# Numerical results for crystals of space group Pmmm that contain iridium: lattice parameter c, volume per atom, lattice parameter b and Fermi velocity

Listed below are 7 crystals of space group Pmmm that contain iridium with their lattice parameter c, volume per atom, lattice parameter b and Fermi velocity, calculated in Quantum ESPRESSO 7.5 at the PBE level.

```
crystal   c (Å)  volume per atom (Å³)   b (Å)  mean Fermi velocity (×10⁵ m/s)
TiAlCoIr  4.074                  13.6  4.0307                             3.7
TaCoCuIr  3.955                  13.6  3.8526                             4.3
TaCoRhIr  3.852                  14.0  3.8490                             4.0
TaCoIrRu  3.870                  14.0  3.8182                             3.9
FeNiPdIr  3.900                  13.4  3.8137                             3.4
Ni2CuIr   5.148                  12.2  3.6144                             2.1
Ni2AuIr   5.576                  13.6  3.5786                             2.2
```

The lattice parameter b and the Fermi velocity tend to rise together: where the lattice parameter b is larger, the Fermi velocity is mostly higher as well. Compared with TaCoRhIr, TiAlCoIr has a larger lattice parameter b (4.0307 Å against 3.8490 Å) but a Fermi velocity that is lower (3.7 ×10⁵ m/s against 4.0 ×10⁵ m/s). This pair runs against the tendency. The Fermi velocity ranges from 2.1 ×10⁵ m/s for Ni2CuIr to 4.3 ×10⁵ m/s for TaCoCuIr.